# Molybdenum-doped crystals and their distance to the site's neighbours and change in volume per atom

This section reports the distance to the site's neighbours and change in volume per atom of 16 molybdenum-doped crystals. The values were computed at the SevenNet-0 level using SevenNet.

```
crystal,crystal structure,defect,mean distance to neighbours (Å),change in volume (%)
Ba3SrNb2O9,P-3m1,"Mo-doped, cell of 30 atoms",1.9058,-0.8
Ba3LiRu2O9,P6_3/mmc,"Mo-doped, cell of 30 atoms",1.9652,0.6
Li2NbBiO6,R3,"Mo-doped, cell of 40 atoms",1.9749,-0.4
TaNbO5,Pm,"Mo-doped, cell of 28 atoms",1.9891,0.1
ScTaO4,P2/c,"Mo-doped, cell of 24 atoms",2.0124,-0.3
HfTi2CN2,Imm2,"Mo-doped, cell of 30 atoms",2.1959,0.1
HfN,zinc blende,"Mo-doped, cell of 32 atoms",2.2103,-1.2
ZrTi2N3,I4/mmm,"Mo-doped, cell of 30 atoms",2.2432,0.1
ZrHfCN,P3m1,"Mo-doped, cell of 36 atoms",2.2652,-1.0
Hf2CN,C2/m,"Mo-doped, cell of 32 atoms",2.3033,-0.7
AlGaIn2S6,R3,"Mo-doped, cell of 30 atoms",2.4895,-1.6
Ni,fcc,"Mo-doped, cell of 27 atoms",2.5084,1.6
MgTe,wurtzite,"Mo-doped, cell of 48 atoms",2.7202,-0.6
ReW6,C2/m,"Mo-doped, cell of 28 atoms",2.7492,0.2
CrAl2Fe,P4/mmm,"Mo-doped, cell of 32 atoms",2.7944,1.5
TiNbCo4,F-43m,"Mo-doped, cell of 24 atoms",2.8029,-0.6
```

The change in volume per atom ranges from -1.6 % for Mo-doped AlGaIn2S6 to 1.6 % for Mo-doped Ni. There is no discernible relation between the change in volume per atom and the distance to the site's neighbours in these data.